### Results for crystals of space group Pmm2: mean nearest-neighbour distance and lattice parameter c

For 6 crystals of space group Pmm2, the mean nearest-neighbour distance and lattice parameter c were calculated with revPBE using GPAW. The results are given in the table below. The calculations say nothing about whether each of these crystals can be prepared. Some have only been proposed in theory.

```
crystal   mean nearest-neighbour distance (Å)  c (Å)
VWC2                                    2.168  5.003
Al4As3P                                 2.451  5.707
ZnCdSeS                                 2.484  5.923
ScAlAsP                                 2.490  6.025
Al4SbAs3                                2.525  5.884
AlBiAsP                                 2.545  6.390
```

On the whole, the mean nearest-neighbour distance and the lattice parameter c rose together: crystals whose mean nearest-neighbour distance was larger mostly also had a larger lattice parameter c. Compared with ZnCdSeS, Al4SbAs3 had a larger mean nearest-neighbour distance (2.525 Å against 2.484 Å) but a smaller lattice parameter c (5.884 Å against 5.923 Å), contrary to the trend. The mean nearest-neighbour distance was largest for AlBiAsP (2.545 Å) and smallest for VWC2 (2.168 Å).